# Calculated elastic constant C33 and bulk modulus of crystals of space group I-4

SevenNet calculations with SevenNet-l3i5 supplied the elastic constant C33 and bulk modulus of the 8 crystals of space group I-4 tabulated below.

| crystal | C33 (GPa) | bulk modulus (GPa) |
|---|---|---|
| W2SiGeO8 | 323.4 | 242.4 |
| ZrHfSiGeO8 | 307.7 | 220.4 |
| MgZnSiGeP4 | 92.8 | 70.1 |
| ZnCu2GeSe4 | 76.4 | 59.0 |
| Sn9C | 55.1 | 44.5 |
| ZnIn2S4 | 49.4 | 33.3 |
| MgCdPb2Sb4 | 39.1 | 29.7 |
| ZnGaInTe4 | 38.0 | 27.8 |

In this table, elastic constants C33 and bulk moduli put the crystals in one and the same order. Split by whether they contain silicon, the crystals give mean elastic constants C33 of 241.3 GPa for the 3 that do and 51.6 GPa for the others.